### Calculated density of states near the Fermi level and mean nearest-neighbour distance of crystals that contain chromium

The table summarizes PBE results from VASP for the density of states near the Fermi level and mean nearest-neighbour distance of 11 crystals that contain chromium.

```
crystal    structure  DOS within 0.2 eV of the Fermi level (states/eV per atom)  mean nearest-neighbour distance (Å)
Y2VCrO6       P4/mmm                                                      0.335                                2.060
Hf2TiCrN4       P2/m                                                      0.412                                2.171
KYCr2O6        P-6m2                                                      0.431                                2.061
Hf2CrMoN4       P4mm                                                      0.469                                2.136
MnCrTe2          R3m                                                      0.510                                2.721
NbCrC2          R-3m                                                      0.523                                2.135
MnCrSe2        P-3m1                                                      0.527                                2.630
Ba2CrNiO6     P4/mmm                                                      0.603                                2.048
VCrH              Cm                                                      0.609                                1.783
CrCoF4          Cmmm                                                      0.639                                2.015
Cr3Fe3Sn2      P-6m2                                                      0.695                                2.471
```

Of all entries, Cr3Fe3Sn2 shows the highest density of states near the Fermi level, 0.695 states/eV per atom, and Y2VCrO6 the lowest, 0.335 states/eV per atom. Within this table, the mean nearest-neighbour distance and the density of states near the Fermi level show no clear relation to each other. Calculations of this kind do not tell us whether all of these crystals can actually be made, and some of them exist only on paper.